Using GPAW and LDA, we calculated the effective electron mass, minimum direct gap and effective hole mass of 10 crystals that contain aluminium, and the table that follows lists them for each crystal. The structures entering these calculations come from an earlier relaxation with PBEsol.

| crystal | electron mass (mₑ) | minimum direct gap (eV) | hole mass (mₑ) |
|---|---|---|---|
| LiAlO2 (P4_12_12) | 0.479 | 4.631 | 2.50 |
| LiAlO2 (I4_1/amd) | 0.456 | 6.301 | 1.31 |
| Sr2TaAlO6 (P4/mmm) | 0.401 | 1.581 | 1.25 |
| AlGa2BN4 (Pm) | 0.325 | 3.054 | 0.62 |
| Al6AsP5 (P3m1) | 0.315 | 2.190 | 0.38 |
| Al2GaInO6 (Cm) | 0.299 | 2.833 | 2.61 |
| AlGaIn2O6 (P-6m2) | 0.233 | 2.091 | 1.75 |
| Al2Se3 (R3) | 0.167 | 0.953 | 1.12 |
| Al12BiSb4AsP6 (Cm) | 0.147 | 0.421 | 0.22 |
| Al2InAs2P (I-4m2) | 0.095 | 1.097 | 0.19 |

The minimum direct gap is largest for LiAlO2 (I4_1/amd), at 6.301 eV, and smallest for Al12BiSb4AsP6, at 0.421 eV. On the whole, the effective electron mass rises along with the minimum direct gap: where the minimum direct gap is larger, the effective electron mass is usually larger too. You can see an exception in Al2GaInO6 and Sr2TaAlO6: Al2GaInO6 has the larger minimum direct gap of the two, 2.833 eV compared with 1.581 eV, and still its effective electron mass (0.299 mₑ) is smaller than that of Sr2TaAlO6 (0.401 mₑ).